The table lists the Young's modulus, elastic constant C12 and formation energy of 16 crystals of space group P4mm, calculated with PET-OMat-S in UPET 0.3.1. Calculations of this kind do not show whether all of these crystals can be made, and some of them exist only on paper.

```
crystal      Young's modulus (GPa)  C12 (GPa)  formation energy (eV/atom)
HfTaNb2N4                    287.2        284                     -1.1749
TaNbV2CN3                    308.1        231                     -0.8596
HfNb2WN2                     183.9        188                     -0.6164
PtIrSiGe                     133.8        188                     -0.4043
Ni2Pt2SiGe                   137.5        175                     -0.5138
TiAlCoIr                     201.9        130                     -0.7429
Ti2Al3RhRu4                  255.6        128                     -0.7836
Al3CoNiPt                    171.3        122                     -0.7241
Au5Pd3                        73.8        121                     -0.0750
Mn2Ni3Pd3                    179.7        116                     -0.1580
Co3Au5                        76.9        112                      0.1260
CoNi2RuSi8                   123.7        106                     -0.3782
Fe2Cu2SbAs                   101.0         93                      0.0266
ScAl2GaN4                    370.8         31                     -1.0576
NaLiCu2Se2                    41.8         12                     -0.6199
Ca2Hg2SbAs                    32.0         10                     -0.5339
```

- The formation energy ranges from -1.1749 eV/atom for HfTaNb2N4 to 0.1260 eV/atom for Co3Au5.
- As a tendency, the Young's modulus is lower in those crystals whose formation energy is higher.
- Mn2Ni3Pd3 and NaLiCu2Se2 go against this tendency: Mn2Ni3Pd3 has the higher formation energy of the two (-0.1580 eV/atom against -0.6199 eV/atom), yet its Young's modulus, 179.7 GPa, is higher than that of NaLiCu2Se2, 41.8 GPa.
- A mean formation energy of -0.9271 eV/atom is found for the 4 crystals that contain nitrogen, compared with -0.3984 eV/atom for the rest.
- Similar formation energies, -0.6164 eV/atom and -0.6199 eV/atom, go with clearly different Young's moduli in HfNb2WN2 and NaLiCu2Se2: 183.9 GPa and 41.8 GPa.